Computed values of degree of spin polarisation near the Fermi level, formation energy and density of states near the Fermi level for crystals of four elements

The table lists the degree of spin polarisation near the Fermi level, formation energy and density of states near the Fermi level of 7 crystals of four elements, calculated with PBE+D3(BJ) in VASP.

| crystal | structure | degree of spin polarisation (%) | formation energy (eV/atom) | DOS within 0.2 eV of the Fermi level (states/eV per atom) |
|---|---|---|---|---|
| TiAl2PbO6 | P-3m1 | 50 | -2.42 | 0.41 |
| CeBiSe2Cl2 | P4mm | 88 | -1.36 | 1.21 |
| ZrVSe2S2 | P-3m1 | 63 | -1.05 | 0.42 |
| TiVTe2Se2 | Pm | 41 | -0.70 | 0.55 |
| VMnSe2S2 | P-6m2 | 38 | -0.62 | 0.59 |
| VSbN2Cl2 | R3m | 24 | -0.41 | 0.40 |
| NiPSeS2 | C2 | 0 | -0.26 | 0.46 |

CeBiSe2Cl2 has the highest degree of spin polarisation near the Fermi level in the table, 88 %. The lowest value, 0 %, belongs to NiPSeS2. A higher formation energy tends to accompany a lower degree of spin polarisation near the Fermi level, though not in every case. CeBiSe2Cl2 and TiAl2PbO6 are one exception. CeBiSe2Cl2 has the higher formation energy of the two, -1.36 eV/atom compared with -2.42 eV/atom, while its degree of spin polarisation near the Fermi level, 88 %, is higher than that of TiAl2PbO6, 50 %.